# Poisson's ratio, shear modulus and transverse speed of sound of crystals that contain selenium

MACE was used with MACE-MPA-0 to calculate Poisson's ratio, shear modulus and transverse speed of sound. The calculations cover 11 crystals that contain selenium. The table below gives the results.

| crystal | structure | Poisson's ratio | shear modulus (GPa) | transverse speed of sound (km/s) |
|---|---|---|---|---|
| HfSnSe2S2 | P1 | 0.3347 | 18.22 | 1.7 |
| Mg3B2Se6 | Pnnm | 0.3000 | 21.16 | 2.3 |
| PdPt3Se8 | R-3 | 0.3515 | 29.14 | 1.8 |
| MgZnHg2Se4 | Pmm2 | 0.3408 | 15.58 | 1.6 |
| Ge3SnTe2Se2 | C2/m | 0.2780 | 25.90 | 2.1 |
| CuAgSb2Se4 | Pmn2_1 | 0.3224 | 12.36 | 1.5 |
| AlGaSe3 | Cc | 0.2351 | 20.62 | 2.2 |
| AlGaIn2Se6 | R3 | 0.3908 | 14.39 | 1.6 |
| Pb8TeSe6S | P2/m | 0.2861 | 21.48 | 1.7 |
| LiSbSe2 | Pmmn | 0.2523 | 18.30 | 1.9 |
| TiSbTe2Se2 | Pm | 0.2698 | 7.47 | 1.2 |

In this table, a higher shear modulus tends to go with a higher transverse speed of sound. The tendency has exceptions. The tendency does not hold for every pair. For PdPt3Se8, the shear modulus is higher than for Mg3B2Se6 (29.14 GPa and 21.16 GPa), but the transverse speed of sound is lower (1.8 km/s and 2.3 km/s).

A further exception concerns Pb8TeSe6S and LiSbSe2. Of the two, Pb8TeSe6S has the higher shear modulus: 21.48 GPa compared with 18.30 GPa. Yet the transverse speed of sound of Pb8TeSe6S is lower than that of LiSbSe2: 1.7 km/s compared with 1.9 km/s. Mg3B2Se6 and Pb8TeSe6S stand close together in shear modulus, at 21.16 GPa and 21.48 GPa. In transverse speed of sound they are clearly apart, at 2.3 km/s and 1.7 km/s.

Some of the crystals listed exist only on paper. These calculations cannot show whether all of them can be made.